### Crystals that contain tin: volume per atom and formation energy

Here are 13 crystals that contain tin. Their volume per atom and formation energy were calculated with PBE in VASP. Mean atomic mass comes straight from the formula, not from the calculations.

\begin{tabular}{lrrrr}
\hline
crystal & structure & volume per atom (Å³) & mean atomic mass (u) & formation energy (eV/atom) \\
\hline
NdNiSn & Pnma & 21.9 & 107.2 & -0.63 \\
GeSn2Pb3 & Cm & 37.9 & 155.3 & 0.18 \\
TiNiSn & half-Heusler & 17.5 & 75.1 & -0.53 \\
HfSiGe2Sn4O16 & Fmmm & 11.3 & 45.1 & -1.91 \\
BaSrCaMgSn2O8 & P3m1 & 15.6 & 46.8 & -2.20 \\
Ca2Sn & P6\_3/mmc & 30.4 & 66.3 & -0.64 \\
RbKSn2O3 & R-3m & 23.7 & 58.6 & -1.44 \\
SiSn3C4 & P-43m & 14.7 & 54.0 & 0.56 \\
GeSnSe2 & R3m & 25.8 & 87.3 & -0.32 \\
HfV2Sn3 & Cmcm & 20.2 & 106.1 & 0.05 \\
Si2SnC5 & P3m1 & 11.1 & 29.4 & 0.82 \\
W3GeSn5 & Fmm2 & 19.3 & 135.3 & 0.40 \\
ZnSnN2 & F-43m & 14.1 & 53.0 & 0.16 \\
\hline
\end{tabular}

Where the mean atomic mass is higher, the volume per atom is mostly larger as well. An exception: W3GeSn5 has a higher mean atomic mass than Ca2Sn (135.3 u, 66.3 u), and still its volume per atom is smaller (19.3 Å³, 30.4 Å³).

The largest volume per atom belongs to GeSn2Pb3 (37.9 Å³) and the smallest to Si2SnC5 (11.1 Å³). Averaged over the 3 crystals that contain silicon, the volume per atom is 12.4 Å³, against 22.6 Å³ for the rest.